The lattice parameter a and bulk modulus reported here for 11 crystals of space group Imma are calculated values. They were obtained with the unnamed code, using r2SCAN.

```
crystal     a (Å)  bulk modulus (GPa)
YAlO3      5.2030               207.3
ZnAlGaO4   5.7602               204.6
MgGa2O4    5.8144               196.6
ScZnAlO4   5.8388               180.9
ZnAlInO4   5.9033               174.8
Mg2SnO4    6.0460               146.5
GaInCdO4   6.1645               159.6
Ca3SiS     7.2687                41.0
Ca3SiSe    7.4195                35.3
SnSeS      7.4723                41.0
La2ZrHfO7  7.6295               172.6
```

The bulk modulus ranges from 35.3 GPa for Ca3SiSe to 207.3 GPa for YAlO3. Where the bulk modulus is higher, the lattice parameter a is mostly smaller. Counter to this tendency, the lattice parameter a of La2ZrHfO7 (7.6295 Å) is larger than that of Ca3SiS (7.2687 Å), even though the bulk modulus of La2ZrHfO7 is higher (172.6 GPa vs 41.0 GPa). A similar bulk modulus does not imply a similar lattice parameter a, as the comparison of ZnAlInO4 (174.8 GPa, 5.9033 Å) with La2ZrHfO7 (172.6 GPa, 7.6295 Å) shows.